**Crystals of three elements, calculated density of states near the Fermi level and degree of spin polarisation near the Fermi level**

Using VASP 6.6.1 with r2SCAN, we computed the density of states near the Fermi level and degree of spin polarisation near the Fermi level of 14 crystals of three elements. The table gives the values. The crystal structures had been relaxed with PBE before these calculations. We did not compute the mean atomic mass. It was obtained from the chemical formula.

| crystal | DOS within 0.2 eV of the Fermi level (states/eV per atom) | degree of spin polarisation (%) | mean atomic mass (u) |
|---|---|---|---|
| Zr2FeCo3 (R-3m) | 0.91 | 16.5 | 69 |
| CoNi2Cu (P-6m2) | 0.99 | 70.3 | 60 |
| Ba2NdIn (Heusler) | 2.01 | 77.5 | 133 |
| SrVO3 (cubic perovskite) | 0.29 | 96.6 | 37 |
| HfV2O6 (P-3m1) | 0.52 | 100.0 | 42 |
| ZrCo3P2 (P6/mmm) | 0.69 | 48.7 | 55 |
| MnNi2Au (Pmm2) | 0.70 | 59.5 | 92 |
| SmZn2Pd2 (I4/mmm) | 0.98 | 68.2 | 99 |
| Co2NiIr (Pmmm) | 1.01 | 51.9 | 92 |
| GdFe2Ge2 (I4/mmm) | 0.59 | 42.6 | 83 |
| MnFe2Au (Pmm2) | 0.54 | 44.8 | 91 |
| MnFeCo2 (P4mm) | 0.65 | 47.5 | 57 |
| FeCo2Ni (P3m1) | 0.62 | 59.1 | 58 |
| Mn3Al3Ir2 (P-6m2) | 0.29 | 60.5 | 79 |

Across the table, the degree of spin polarisation near the Fermi level gave no clear indication of the mean atomic mass. Taking only the 5 crystals that contain iron gave a mean degree of spin polarisation near the Fermi level of 42.1 %. The other crystals averaged 70.4 %. HfV2O6 came out with the highest degree of spin polarisation near the Fermi level, 100.0 %, while Zr2FeCo3 had the lowest degree of spin polarisation near the Fermi level, 16.5 %.